The table lists the change in volume per atom and substitution energy of 19 point defects in crystals that contain calcium, as calculated with SevenNet-l3i5 in SevenNet.

| crystal | crystal structure | defect | change in volume (%) | substitution energy (eV) |
|---|---|---|---|---|
| CaCuO2 | P4/mmm | Cl-doped, cell of 32 atoms | 4.31 | 1.828 |
| Ca6As2Br3Cl3 | P-4m2 | I-doped, cell of 28 atoms | 2.14 | 1.188 |
| CaLiP | P-62m | Mg-doped, cell of 27 atoms | 0.86 | 0.217 |
| SrCaRu2O6 | Amm2 | Cl-doped, cell of 30 atoms | 3.14 | 2.081 |
| CaGaGe | P6_3/mmc | Si-doped, cell of 36 atoms | -0.32 | 0.165 |
| SrCaIr3O8 | R3m | Cl-doped, cell of 26 atoms | 3.41 | 2.033 |
| CaIrO3 | Cmcm | F-doped, cell of 30 atoms | 0.73 | -0.875 |
| Ca3PbF8 | Cmmm | O-doped, cell of 24 atoms | -0.69 | 3.695 |
| CaSnF6 | R-3 | Sb-doped, cell of 32 atoms | 1.47 | 1.548 |
| CaPd3O4 | Pm-3n | H-doped, cell of 32 atoms | -0.67 | 2.163 |
| CaCuP | P6_3/mmc | Hg-doped, cell of 24 atoms | 3.10 | 1.167 |
| Ca2NCl | P-3m1 | S-doped, cell of 36 atoms | 2.63 | -1.473 |
| Ca3SbN | Pm-3m | Se-doped, cell of 35 atoms | -0.33 | -0.660 |
| Ca2Ge | I4/mmm | Na-doped, +1.5% biaxial strain in the (001) plane, cell of 24 atoms | -0.47 | 0.804 |
| CaF2 | fluorite | O-doped, cell of 48 atoms | 0.83 | 4.000 |
| BaSrCa2N2Cl2 | R3m | S-doped, cell of 32 atoms | 0.34 | 0.861 |
| SrCa2Cu3O6 | Cmmm | Cl-doped, cell of 24 atoms | 5.50 | 1.615 |
| Ca2HN | P-3m1 | O-doped, cell of 36 atoms | -0.22 | -3.849 |
| CaTe | rock salt | S-doped, cell of 32 atoms | -1.93 | -0.610 |

The change in volume per atom and the substitution energy do not appear to be related in any clear way here. Crystals that contain nitrogen, 4 in number, have a mean substitution energy of -1.280 eV. For the others the mean is 1.401 eV. Among the crystals listed, the substitution energy is highest for O-doped CaF2 at 4.000 eV and lowest for O-doped Ca2HN at -3.849 eV. The energies listed are for neutral defects. Atoms are taken as exchanged with the pure elements.